## Mean nearest-neighbour distance, minimum direct gap and density of crystals of space group I-42d

This table contains 13 crystals of space group I-42d. Their mean nearest-neighbour distance, minimum direct gap and density were not taken from experiment but calculated with r2SCAN+rVV10 in the unnamed plane-wave code.

```
crystal,mean nearest-neighbour distance (Å),minimum direct gap (eV),density (g/cm³)
NaPN2,1.826,5.453,3.2
LiAlS2,2.298,3.930,2.1
LiGaS2,2.311,3.635,3.0
LiYS2,2.511,3.454,2.6
ScAlN2,1.955,3.131,3.4
AgPN2,1.826,3.104,6.3
LiInS2,2.431,2.694,3.4
MgZnTe2,2.680,2.441,4.7
CuPN2,1.756,2.352,5.4
MgCdTe2,2.794,2.117,4.8
GeSn2N4,1.908,1.066,6.6
HgZnTe2,2.682,0.589,6.9
AgInTe2,2.783,0.560,5.9
```

In general, a higher density goes with a smaller minimum direct gap in this table, although the relation does not hold for every pair. An exception to this tendency is AgPN2: its density is higher than that of MgCdTe2 (6.3 g/cm³ against 4.8 g/cm³), yet its minimum direct gap is larger (3.104 eV against 2.117 eV). For the series LiAlS2 3.930 eV, LiGaS2 3.635 eV, LiInS2 2.694 eV, where only one element changes down its group, the minimum direct gap is found to decrease monotonically. The 4 crystals that contain tellurium have a mean minimum direct gap of 1.427 eV, the remaining ones a mean of 3.202 eV. The largest minimum direct gap in the table is found for NaPN2 (5.453 eV), the smallest for AgInTe2 (0.560 eV).